For 18 crystals that contain oxygen, the volume per atom, effective electron mass and band gap were computed at the r2SCAN+rVV10 level with VASP 6.6.1. The table gives the results.

| crystal | structure | volume per atom (Å³) | electron mass (mₑ) | band gap (eV) |
|---|---|---|---|---|
| SiO2 | P6_422 | 13.61 | 0.52 | 6.18 |
| YClO | P4/nmm | 16.66 | 0.52 | 5.48 |
| HfSiGeO6 | P2 | 17.94 | 0.60 | 4.93 |
| Zr3HfO8 | P-4m2 | 11.12 | 0.89 | 4.67 |
| ZrO2 | fluorite | 10.94 | 0.84 | 3.87 |
| ZrGeO4 | I-4m2 | 12.41 | 0.58 | 3.58 |
| OsO4 | C2/c | 14.65 | 2.20 | 3.39 |
| Ge3SnO6 | R3 | 14.15 | 1.34 | 3.20 |
| Ge3SO6 | Cmcm | 14.34 | 0.77 | 3.19 |
| Li2SbPO6 | R-3 | 8.65 | 0.61 | 3.12 |
| MgSc2O4 | I4/mmm | 10.69 | 0.81 | 2.88 |
| NaSn2BiO6 | P4/mmm | 12.97 | 0.48 | 2.63 |
| PbO | Pbcm | 19.23 | 0.33 | 2.40 |
| SnPb2O4 | P1 | 17.62 | 0.80 | 2.29 |
| MoO3 | Pnma | 12.30 | 1.01 | 2.25 |
| BiFeO3 | R3c | 12.24 | 3.43 | 1.81 |
| CdGeO2 | P4mm | 13.74 | 0.45 | 0.73 |
| FeO4 | C2/c | 12.32 | 1.88 | 0.72 |

SiO2 reaches the largest band gap in the table (6.18 eV), while FeO4 has the smallest (0.72 eV). In these data, the effective electron mass does not follow the band gap in any clear way. A similar band gap does not guarantee a similar effective electron mass. CdGeO2 and FeO4 have band gaps of 0.73 eV and 0.72 eV but effective electron masses of 0.45 mₑ and 1.88 mₑ.